## Formation energy, lattice parameter a and density of crystals of space group Fm-3m that contain selenium

This table holds calculated formation energy, lattice parameter a and density for 6 crystals of space group Fm-3m that contain selenium. The method is SevenNet-0, the program SevenNet.

```
crystal    formation energy (eV/atom)   a (Å)  density (g/cm³)
Tl2SeBr6                      -0.6177  10.576              5.4
Cs2SeBr6                      -1.0950  11.080              4.0
LaYTi2Se6                     -1.2030   9.869              5.5
K2SeBr6                       -1.0207  10.702              3.4
Ca2SbPSe6                     -0.5547  10.265              4.3
Ag2SeBr6                      -0.1315  10.168              4.9
```

In most cases, the crystals with the higher density have the smaller lattice parameter a. Tl2SeBr6 and Ca2SbPSe6 run against this: Tl2SeBr6 has the higher density (5.4 g/cm³ against 4.3 g/cm³), yet its lattice parameter a is larger (10.576 Å against 10.265 Å). The lattice parameter a is largest for Cs2SeBr6 and smallest for LaYTi2Se6, at 11.080 Å and 9.869 Å.